### Calculated minimum direct gap and maximum zone-centre phonon frequency without LO shift for crystals of space group Pm

Using the unnamed code with rVV10, the minimum direct gap and maximum zone-centre phonon frequency without LO shift were calculated for 12 crystals of space group Pm. The table shows the results.

```
crystal	minimum direct gap (eV)	max. phonon at Γ, no LO shift (cm⁻¹)
Au2C2SN2O	1.76	2166.3
Cu2C2SN2O	2.27	2152.9
Ag2C2SN2O	2.19	2138.5
WMoO6	2.38	1001.3
BiSbAs2O8	3.09	835.0
HfTiS6	0.68	534.5
CdHg3O4	0.96	525.6
As3PS6	0.45	412.0
ZrTiP2Cl2	1.57	366.2
Ge4TeSe2S	0.74	272.6
Ge3SnTe2Se2	0.64	189.1
SnPb3Te2Se2	0.32	124.7
```

On the whole, the maximum zone-centre phonon frequency without LO shift is higher where the minimum direct gap is larger. The tendency does not hold for BiSbAs2O8 and Au2C2SN2O: BiSbAs2O8 has the larger minimum direct gap, 3.09 eV against 1.76 eV, but a lower maximum zone-centre phonon frequency without LO shift, 835.0 cm⁻¹ against 2166.3 cm⁻¹.

For the minimum direct gap, the extremes are BiSbAs2O8 at 3.09 eV and SnPb3Te2Se2 at 0.32 eV. Splitting the table, the 6 crystals that contain oxygen give a mean minimum direct gap of 2.11 eV and the remaining ones 0.73 eV. For Cu2C2SN2O 2.27 eV, Ag2C2SN2O 2.19 eV, Au2C2SN2O 1.76 eV, where a single element moves down its group, the minimum direct gap falls every time.